Using VASP with PBE, we computed the band gap, electron affinity and surface energy of 11 films that contain boron. The table gives the values.

| crystal | crystal structure | film | band gap (eV) | electron affinity (eV) | surface energy (J/m²) |
|---|---|---|---|---|---|
| AlB2SbP2(11-20) | P3m1 | 7.2 Å | 0.3 | 4.5 | 0.7 |
| AlBN2(010) | Cm | 5.4 Å | 2.1 | 3.0 | 1.5 |
| LaBO3(010) | P2_1/m | 10.3 Å | 3.8 | 2.6 | 1.0 |
| Ca3BN3(110) | P4/mmm | 10.1 Å | 0.8 | 2.0 | 0.6 |
| GaBP2(11-20) | P3m1 | 8.8 Å | 0.6 | 4.3 | 0.4 |
| B2AsN(010) | C2/m | 6.6 Å | 0.3 | 4.7 | 0.3 |
| BP(10-10) | wurtzite | 5.5 Å | 0.9 | 4.5 | 1.4 |
| GaInBAs3(11-20) | P3m1 | 7.9 Å | 0.7 | 4.1 | 0.2 |
| KBH4(110) | F-43m | 7.1 Å | 5.0 | 1.3 | 0.2 |
| B3AsN2(100) | Imm2 | 4.3 Å | 0.2 | 5.5 | 0.8 |
| BAs(110) | zinc blende | 20.4 Å | 0.3 | 4.8 | 1.5 |

The largest electron affinity in the table was found for B3AsN2(100), at 5.5 eV. The smallest electron affinity was that of KBH4(110), at 1.3 eV. The band gap and the electron affinity mostly moved in opposite directions: where the band gap was larger, the electron affinity was usually smaller.

AlBN2(010) and Ca3BN3(110) went against the tendency. The band gap was larger for AlBN2(010) (2.1 eV) than for Ca3BN3(110) (0.8 eV), while the electron affinity of AlBN2(010) (3.0 eV) was larger than that of Ca3BN3(110) (2.0 eV). We split the table into the 4 crystals that contain arsenic and the rest. Their mean electron affinities were 4.8 eV and 3.2 eV.